Table of volume per atom and formation energy for crystals that contain nitrogen

We calculated the volume per atom and formation energy of 10 crystals that contain nitrogen with LDA in Quantum ESPRESSO. The table collects the results.

| crystal | structure | volume per atom (Å³) | formation energy (eV/atom) |
|---|---|---|---|
| Hf3V2CN4 | R-3m | 10.1 | −1.65 |
| Ti2N | I4_1/amd | 12.0 | −1.63 |
| Ta2NbN3 | Ima2 | 11.0 | −1.57 |
| TiNbV2N4 | P3m1 | 10.6 | −1.55 |
| TiWN2 | Pmm2 | 9.5 | −1.47 |
| Hf3Ge3N8 | C2 | 12.1 | −1.03 |
| Sc2AlIn3N6 | C2/m | 11.1 | −0.99 |
| AlGaB3P3N2 | Cm | 11.7 | −0.37 |
| GaIn5N6 | P31m | 14.3 | −0.30 |
| Ga6AsP2N3 | P31m | 15.4 | −0.27 |

Where the volume per atom is larger, the formation energy is mostly higher as well. Ti2N runs against this tendency: its volume per atom is larger than that of TiWN2 (12.0 Å³ vs. 9.5 Å³), but its formation energy is lower (−1.63 eV/atom vs. −1.47 eV/atom). Among these crystals, Ga6AsP2N3 has the largest volume per atom, at 15.4 Å³, and TiWN2 the smallest volume per atom, at 9.5 Å³. For the 3 crystals that contain gallium, the mean volume per atom is 13.8 Å³, compared with 10.9 Å³ for the rest. The volume per atom of Ti2N (12.0 Å³) is close to that of Hf3Ge3N8 (12.1 Å³), whereas their formation energy differs clearly, at −1.63 eV/atom and −1.03 eV/atom.